A computational survey of electron affinity and ionisation energy in films that contain gallium

This table lists 10 films that contain gallium together with their electron affinity and ionisation energy, each computed with LDA as implemented in CP2K 2026.2. Structural relaxation was carried out beforehand at the PBEsol level.

| crystal | crystal structure | film | electron affinity (eV) | ionisation energy (eV) |
|---|---|---|---|---|
| GaIn2As3(100) | I-4m2 | 4.2 Å | 4.0 | 5.126 |
| ScGaN2(11-20) | R-3m | 9.3 Å | 3.2 | 4.385 |
| Al2GaIn3As3P3(010) | Cm | 12.3 Å | 4.2 | 5.316 |
| KGaF4(100) | I-4m2 | 7.4 Å | 4.1 | 8.968 |
| GaN(110) | zinc blende | 11.1 Å | 4.6 | 6.092 |
| GaAlN2(100) | P-4m2 | 11.0 Å | 3.9 | 5.896 |
| Ga4SbAsP2(010) | Cm | 6.0 Å | 5.1 | 5.191 |
| Ga3In2As5(11-20) | R3m | 8.2 Å | 4.0 | 5.014 |
| AlGa2SbAs2(100) | Pmn2_1 | 6.2 Å | 5.0 | 5.056 |
| Sc2GaInN4(110) | P4/mmm | 4.5 Å | 4.2 | 4.344 |

Values of the electron affinity range from 3.2 eV for ScGaN2(11-20) to 5.1 eV for Ga4SbAsP2(010). Comparison of the ionisation energy with the electron affinity reveals no consistent trend across these crystals.